Computed formation energy and mean nearest-neighbour distance of crystals that contain strontium

The table lists the formation energy and mean nearest-neighbour distance of 12 crystals that contain strontium, calculated with SCAN in VASP.

```
crystal,formation energy (eV/atom),mean nearest-neighbour distance (Å)
SrSi2Pb2 (P-3m1),-0.011,2.916
SrNb2PbO6 (P4/mmm),-2.587,2.198
SrHf2CdO6 (Fm-3m),-3.142,2.204
Sr3SiO (Pm-3m),-1.487,2.725
Rb3Sr (Cu3Au type),0.128,4.854
SrCaSn2O6 (Fm-3m),-2.451,2.186
Sr6BiSbN2 (Fm-3m),-1.071,2.819
Sr4Te3S (Pm-3m),-2.019,3.282
SrGa2Ir3 (P6/mmm),-0.533,2.627
SrYPb6 (Fm-3m),-0.460,3.468
SrEuTi2O6 (Fm-3m),-3.526,2.114
Sr2TaBiO6 (C2/m),-2.777,2.126
```

- The mean nearest-neighbour distance is largest for Rb3Sr (4.854 Å) and smallest for SrEuTi2O6 (2.114 Å).
- The formation energy tends to be higher where the mean nearest-neighbour distance is larger.
- Counterexample: Sr4Te3S and SrGa2Ir3. Mean nearest-neighbour distance: 3.282 Å and 2.627 Å. Formation energy: -2.019 eV/atom and -0.533 eV/atom. So Sr4Te3S has the larger mean nearest-neighbour distance and yet the lower formation energy.